# Computed substitution energy and change in volume per atom of titanium-doped crystals

We compute the substitution energy and change in volume per atom of 7 titanium-doped crystals with r2SCAN, using the unnamed code, and collect the results in the table.

```
crystal  crystal structure                      defect  substitution energy (eV)  change in volume (%)
TaB2                P6/mmm  Ti-doped, cell of 24 atoms                     −1.63                −0.816
Cr3Se4                 P-1  Ti-doped, cell of 28 atoms                     −1.07                 0.015
NbN              NiAs type  Ti-doped, cell of 36 atoms                     −1.04                −0.606
CoSi2             fluorite  Ti-doped, cell of 24 atoms                     −0.12                 1.919
ZrHfV4               F-43m  Ti-doped, cell of 24 atoms                      0.16                −0.922
Sc5Si3            P6_3/mcm  Ti-doped, cell of 48 atoms                      0.33                −0.867
WSi2                I4/mmm  Ti-doped, cell of 27 atoms                      0.88                 1.462
```

- We find no clear link between the change in volume per atom and the substitution energy in this set.
- Of all entries, Ti-doped WSi2 has the highest substitution energy, at 0.88 eV, and Ti-doped TaB2 has the lowest, at −1.63 eV.
- For the 3 crystals that contain silicon, the mean substitution energy is 0.36 eV, while the remaining crystals average −0.90 eV.

The defects are neutral, and their energies refer to atoms exchanged with the pure elements.